This table covers 8 crystals that contain magnesium. Its columns show the shear modulus, bulk modulus and c-axis lattice thermal conductivity at 300 K. Each value is the result of a calculation with PET-OMAD-S, done in UPET.

```
crystal      structure  shear modulus (GPa)  bulk modulus (GPa)  c-axis lattice thermal conductivity at 300 K (W/(m K))
KLiMgTe2         I-4m2                    7                  19                                                     0.5
MgHgTe2           P3m1                   11                  38                                                     1.0
MgCd2S3           P3m1                   17                  58                                                     6.6
Mg2Zn2CdSe5      I-4m2                   18                  53                                                     3.8
Ca2MgTe3         P-3m1                   27                  43                                                     4.5
MgSnB2O6           R-3                   87                 146                                                    12.1
MgAl2GeN4          I-4                   99                 176                                                    74.7
Mg3ZnO4           R-3m                  106                 173                                                     6.2
```

The shear modulus and the bulk modulus tend to rise together. Where the shear modulus is higher, the bulk modulus is usually higher too. Not every crystal fits. Ca2MgTe3 has a higher shear modulus than MgCd2S3, 27 GPa against 17 GPa. Yet its bulk modulus is lower, 43 GPa against 58 GPa. The 3 crystals that contain tellurium have a mean shear modulus of 15 GPa. The others average 65 GPa. Keep in mind that a calculated crystal is not always a real one. These results do not show whether each can be made, and some exist only on paper.